## The elastic constant C11, mean nearest-neighbour distance and elastic constant C12 of crystals of two elements

Using MACE and MACE-MPA-0, we obtained the elastic constant C11, mean nearest-neighbour distance and elastic constant C12 of 10 crystals of two elements, listed in the table that follows. The mean atomic mass needs no calculation beyond the formula of each crystal.

| crystal | C11 (GPa) | mean atomic mass (u) | mean nearest-neighbour distance (Å) | C12 (GPa) |
|---|---|---|---|---|
| TaI4 (P4/mcc) | 8.76 | 138 | 2.924 | -1 |
| GaIr (CsCl type) | 278.40 | 131 | 2.643 | 230 |
| TaCu3 (Cu3Au type) | 135.68 | 93 | 2.702 | 124 |
| NbSe (NiAs type) | 240.20 | 86 | 2.641 | 103 |
| Co5Pd3 (P-6m2) | 292.68 | 77 | 2.522 | 148 |
| Zr2N (rutile) | 159.70 | 65 | 2.272 | 256 |
| MoP (WC type) | 410.41 | 63 | 2.438 | 139 |
| Si9Ge5 (R3m) | 149.97 | 44 | 2.389 | 50 |
| Al5Cu (R-3c) | 113.91 | 33 | 2.768 | 74 |
| Al2O3 (R-3c) | 446.86 | 20 | 1.873 | 155 |

The elastic constant C12 and the elastic constant C11 largely go together in this set: a higher elastic constant C12 usually comes with a higher elastic constant C11. Compare Zr2N and MoP. Zr2N has the higher elastic constant C12, 256 GPa against 139 GPa, yet the elastic constant C11 of Zr2N, at 159.70 GPa, is lower than the 410.41 GPa of MoP. Zr2N has the highest elastic constant C12 in the table, at 256 GPa, and TaI4 has the lowest elastic constant C12, at -1 GPa.